### Crystals of space group Pm-3m: Debye temperature, Poisson's ratio, bulk modulus and volume per atom

The table below lists the Debye temperature, Poisson's ratio, bulk modulus and volume per atom of 8 crystals of space group Pm-3m, and every value in it was calculated with SevenNet-l3i5 in SevenNet.

\begin{tabular}{lrrrr}
\hline
crystal & elastic Debye temperature (K) & Poisson's ratio & bulk modulus (GPa) & volume per atom (Å³) \\
\hline
InFe3C & 373 & 0.4037 & 257.3 & 11.535 \\
Ta4CN3 & 351 & 0.3936 & 345.0 & 10.866 \\
Ta3AlC & 327 & 0.3638 & 246.5 & 15.478 \\
MnIn4Ni8Re3 & 236 & 0.4001 & 151.4 & 14.140 \\
Sr3PbO & 202 & 0.2492 & 32.8 & 28.453 \\
Pt4SeS3 & 188 & 0.4173 & 136.3 & 17.110 \\
K3TlCl4 & 178 & 0.2795 & 16.6 & 33.418 \\
Te & 111 & 0.4272 & 46.5 & 32.672 \\
\hline
\end{tabular}

If we sort the table by bulk modulus, Ta4CN3 comes out on top with 345.0 GPa, and K3TlCl4 sits at the bottom with 16.6 GPa. In most cases, the crystal with the larger volume per atom of a pair is also the one whose bulk modulus is lower, so one property tends to fall as the other rises. The comparison of Ta3AlC with MnIn4Ni8Re3 goes against the trend. Although Ta3AlC has the larger volume per atom of the two, 15.478 Å³ rather than 14.140 Å³, its bulk modulus is higher: 246.5 GPa against 151.4 GPa. The mean bulk modulus is 282.9 GPa for the 3 crystals that contain carbon and 76.7 GPa for the crystals that remain.